## Computed band gap, volume per atom and density of selected crystals of space group P-4m2 that contain arsenic

The table below lists the band gap, volume per atom and density of 8 crystals of space group P-4m2 that contain arsenic, calculated with r2SCAN+rVV10 in VASP. The mean atomic mass needs no calculation, since it follows from the formula alone.

```json
[
  {"crystal": "V2Fe2BiAs", "band gap (eV)": 0.48, "volume per atom (Å³)": 15.220, "density (g/cm³)": 9.046, "mean atomic mass (u)": 83},
  {"crystal": "In2AsN", "band gap (eV)": 0.00, "volume per atom (Å³)": 21.152, "density (g/cm³)": 6.252, "mean atomic mass (u)": 80},
  {"crystal": "In2SbAs", "band gap (eV)": 0.00, "volume per atom (Å³)": 31.447, "density (g/cm³)": 5.628, "mean atomic mass (u)": 107},
  {"crystal": "Ga2SbAs", "band gap (eV)": 0.28, "volume per atom (Å³)": 25.463, "density (g/cm³)": 5.480, "mean atomic mass (u)": 84},
  {"crystal": "In2AsP", "band gap (eV)": 0.56, "volume per atom (Å³)": 26.792, "density (g/cm³)": 5.199, "mean atomic mass (u)": 84},
  {"crystal": "GaInAsP", "band gap (eV)": 0.90, "volume per atom (Å³)": 23.933, "density (g/cm³)": 5.038, "mean atomic mass (u)": 73},
  {"crystal": "AlInAs2", "band gap (eV)": 1.23, "volume per atom (Å³)": 25.268, "density (g/cm³)": 4.791, "mean atomic mass (u)": 73},
  {"crystal": "GaAlAs2", "band gap (eV)": 1.45, "volume per atom (Å³)": 22.660, "density (g/cm³)": 4.517, "mean atomic mass (u)": 62}
]
```

Crystals with a larger band gap tend to have a lower density, although the trend is not perfect. V2Fe2BiAs and In2SbAs go against this tendency. The band gap is larger for V2Fe2BiAs (0.48 eV) than for In2SbAs (0.00 eV), whereas the density of V2Fe2BiAs, 9.046 g/cm³, is higher than that of In2SbAs, 5.628 g/cm³.